For 8 crystals of space group C2/m, the mean nearest-neighbour distance, band gap and maximum zone-centre phonon frequency without LO shift were calculated with HSE06, using the unnamed code. The table collects the results.

| crystal | mean nearest-neighbour distance (Å) | band gap (eV) | max. phonon at Γ, no LO shift (cm⁻¹) |
|---|---|---|---|
| NbW4Mo | 2.738 | 0.0 | 277.80 |
| BaW2Se6 | 2.538 | 1.0 | 293.45 |
| WAs2 | 2.520 | 0.0 | 320.27 |
| VMoSi4 | 2.553 | 0.0 | 434.10 |
| Sc2O3 | 2.028 | 5.6 | 683.87 |
| SrW2O6 | 1.959 | 2.6 | 796.86 |
| Sc2Ge2O7 | 1.803 | 6.4 | 1040.17 |
| MgP2O6 | 1.573 | 7.2 | 1303.56 |

Of all entries, NbW4Mo shows the largest mean nearest-neighbour distance and MgP2O6 the smallest mean nearest-neighbour distance. As a rule, though not without exceptions, a higher maximum zone-centre phonon frequency without LO shift goes with a smaller mean nearest-neighbour distance in this table. VMoSi4 and BaW2Se6 go against the tendency. With 434.10 cm⁻¹ against 293.45 cm⁻¹, the maximum zone-centre phonon frequency without LO shift of VMoSi4 is higher, while its mean nearest-neighbour distance, 2.553 Å, is larger than that of BaW2Se6, 2.538 Å.